A comparison of maximum gap near the Fermi level and maximum atomic spin moment across point defects in crystals that contain aluminium

Listed below are 13 point defects in crystals that contain aluminium, each with its maximum gap near the Fermi level and maximum atomic spin moment, all calculated with HSE06 as implemented in VASP. The structures used here are those obtained from a previous relaxation with PBEsol.

```
crystal     crystal structure                                                                                      defect  max. gap near the Fermi level (eV)  max. spin moment of an atom (μB)
Al2CoO4                spinel                                                                  Mn-doped, cell of 28 atoms                                 4.8                              4.50
BaAlBO3F2               P-62c                                                                  La-doped, cell of 48 atoms                                 7.8                              0.63
Al2SiO5                  Cmcm                                                         Al-on-Si antisite, cell of 48 atoms                                 6.7                              0.27
AlGaO3                    R32                                                                  Pb-doped, cell of 40 atoms                                 2.3                              0.25
Al2BP3                  I-4m2                                                            P interstitial, cell of 31 atoms                                 0.6                              0.24
AlN                  wurtzite                                                                                    12.5% Zn                                 4.3                              0.18
Al2AsP                    R3m                    P interstitial, −1% biaxial strain in the (0001) plane, cell of 29 atoms                                 0.6                              0.16
Al4SbAs3                P-42m  Al-on-As antisite (site 2 of 2), +1.5% biaxial strain in the (001) plane, cell of 64 atoms                                 0.7                              0.15
GaAlP2                   P3m1                                                                   O-doped, cell of 36 atoms                                 0.7                              0.15
Cs2AlAgCl6              Fm-3m                                                                Ag vacancy, cell of 39 atoms                                 3.7                              0.14
Al4GaAs5                   Cm                                                                  Pb-doped, cell of 50 atoms                                 1.3                              0.09
Al5GaSb6                   Cm                                                  Sb vacancy (site 6 of 6), cell of 35 atoms                                 0.4                              0.07
GaAlSb2                  P3m1                                           Sb-on-Ga antisite (site 3 of 3), cell of 36 atoms                                 0.6                              0.00
```

The maximum gap near the Fermi level and the maximum atomic spin moment rise together in most cases, though not in every pair of crystals. The Ag vacancy in Cs2AlAgCl6 departs from this tendency. Its maximum gap near the Fermi level is larger than that of the P interstitial in Al2BP3 (3.7 eV against 0.6 eV), yet its maximum atomic spin moment is smaller (0.14 μB against 0.24 μB).